The densities given here for 7 crystals of space group Pm-3n are computed values. They come from r2SCAN calculations carried out with VASP. The column for mean atomic mass needs no calculation. The formula of each crystal determines it.

| crystal | density (g/cm³) | mean atomic mass (u) |
|---|---|---|
| Si | 3.28 | 28.09 |
| P | 3.53 | 30.97 |
| S | 3.25 | 32.06 |
| K | 0.84 | 39.10 |
| BAs3 | 5.84 | 58.89 |
| Ge | 6.23 | 72.63 |
| W | 18.87 | 183.84 |

The density of W is the highest in this set, at 18.87 g/cm³. At the other end, K has a density of 0.84 g/cm³. The density generally increases with the mean atomic mass. This holds for most, though not necessarily all, of the crystals. The trend does not hold for K and Si. K has a higher mean atomic mass than Si (39.10 u and 28.09 u). Its density of 0.84 g/cm³ is still lower than the 3.28 g/cm³ of Si. The volume per atom is 77.1 Å³ in K and 14.2 Å³ in Si. This explains why K is the less dense of the two despite its heavier atoms. Density is the ratio of mean atomic mass to volume per atom, and the volume term dominates here.